**Results for films with (001) faces: electron affinity and band gap**

Here we turn to 10 films with (001) faces. Their electron affinity and band gap, as listed in the table, come from calculations with SCAN performed in VASP. The structures used here are those obtained from a preceding relaxation with PBEsol.

| crystal | crystal structure | film | electron affinity (eV) | band gap (eV) |
|---|---|---|---|---|
| KF(001) | rock salt | 15.9 Å | 0.327 | 6.07 |
| NaCl(001) | rock salt | 14.0 Å | 1.146 | 5.91 |
| RbBr(001) | rock salt | 10.2 Å | 1.143 | 4.98 |
| KI(001) | rock salt | 14.0 Å | 1.274 | 4.70 |
| MgO(001) | rock salt | 6.3 Å | 1.423 | 4.07 |
| ZrO2(001) | I4_1/amd | 8.0 Å | 2.403 | 3.80 |
| LuVO4(001) | I4_1/a | 11.0 Å | 4.910 | 2.85 |
| MnWO4(001) | P2/c | 10.0 Å | 4.289 | 1.46 |
| GeO2(001) | rutile | 8.7 Å | 6.380 | 1.07 |
| PbSe(001) | rock salt | 9.2 Å | 3.657 | 0.89 |

A larger electron affinity generally goes along with a smaller band gap in this table. A comparison of LuVO4(001) with PbSe(001) runs the other way. With 4.910 eV against 3.657 eV, the electron affinity of LuVO4(001) is larger, while its band gap, 2.85 eV against 0.89 eV, is larger. No crystal in the table exceeds GeO2(001) in electron affinity (6.380 eV), and none falls below KF(001) (0.327 eV).